### The change in volume per atom and substitution energy of point defects in crystals that contain carbon

Calculations with SevenNet-0 in SevenNet gave the change in volume per atom and substitution energy of 10 point defects in crystals that contain carbon, which are collected in the table below.

```
crystal    crystal structure                                                             defect  change in volume (%)  substitution energy (eV)
Nb2C               CdI2 type                                         Ge-doped, cell of 27 atoms                   3.8                      3.38
Si3C                    P3m1                                          B-doped, cell of 36 atoms                  -1.9                     -0.96
LiC                     Immm  Mg-doped, −1% biaxial strain in the (001) plane, cell of 64 atoms                   0.3                     -0.50
Nb6AlSiC4              P-6m2                                         Cl-doped, cell of 48 atoms                   1.6                      0.70
SiSnC2                  P3m1                                         Pb-doped, cell of 36 atoms                   0.5                      2.03
Si5C                   P-6m2                                         As-doped, cell of 36 atoms                   0.3                     -0.35
Zr2CN                   R-3m                                         Nb-doped, cell of 28 atoms                  -0.9                      1.00
Si4SnC5                 P3m1                                         Ge-doped, cell of 40 atoms                   0.7                      1.21
Hf2CN                   C2/m                                         Ta-doped, cell of 32 atoms                  -0.7                      1.18
TaNb2CN2                P3m1                                         Pb-doped, cell of 24 atoms                   2.7                      4.63
```

The largest change in volume per atom in the table was that of Ge-doped Nb2C (3.8 %), and the smallest was that of B-doped Si3C (-1.9 %). The substitution energy and the change in volume per atom generally rose together: a higher substitution energy mostly went with a larger change in volume per atom. One exception was Nb-doped Zr2CN, whose substitution energy of 1.00 eV was higher than the -0.50 eV of Mg-doped LiC, while its change in volume per atom, -0.9 %, was smaller than that of Mg-doped LiC, 0.3 %.

The defects carried no charge, and their energies were taken relative to the pure elements with which atoms were exchanged.